Films with (010) faces, calculated mean nearest-neighbour distance and surface energy

Below are mean nearest-neighbour distance and surface energy of 15 films with (010) faces. All values were calculated with PET-MAD-S 1.6 in UPET 0.3.1.

| crystal | crystal structure | film | mean nearest-neighbour distance (Å) | surface energy (J/m²) |
|---|---|---|---|---|
| Ta2WMo3(010) | Amm2 | 6.9 Å | 2.705 | 2.9 |
| AlGaIn3Sb3N2(010) | Cm | 4.0 Å | 2.172 | 0.3 |
| BiSI(010) | Pnma | 8.3 Å | 2.683 | 0.3 |
| Y2Cl3(010) | C2/m | 3.8 Å | 2.639 | 0.6 |
| In5As2P3(010) | Cm | 4.3 Å | 2.516 | 0.5 |
| Ga2InP3(010) | Imm2 | 11.8 Å | 2.370 | 0.8 |
| TaW(010) | Cmmm | 18.5 Å | 2.761 | 2.9 |
| WMoSi2Ge2(010) | Amm2 | 9.2 Å | 2.549 | 1.8 |
| Sc3AlN4(010) | P2_1/m | 7.7 Å | 2.048 | 3.0 |
| ZrTiSi2(010) | Pmn2_1 | 20.3 Å | 2.517 | 2.6 |
| Zn4CdTeSe4(010) | Imm2 | 6.2 Å | 2.461 | 0.4 |
| Nb2V2CN3(010) | Cm | 7.6 Å | 1.987 | 2.6 |
| HfTaNbC3(010) | Imm2 | 4.5 Å | 2.172 | 1.9 |
| Cu2GeSe3(010) | Cc | 17.9 Å | 2.375 | 0.4 |
| ZrTiSiGe(010) | P2_1/m | 5.6 Å | 2.546 | 1.8 |

Here surface energy says little about mean nearest-neighbour distance. The 3 crystals that contain tantalum have a mean surface energy of 2.6 J/m², the rest 1.3 J/m².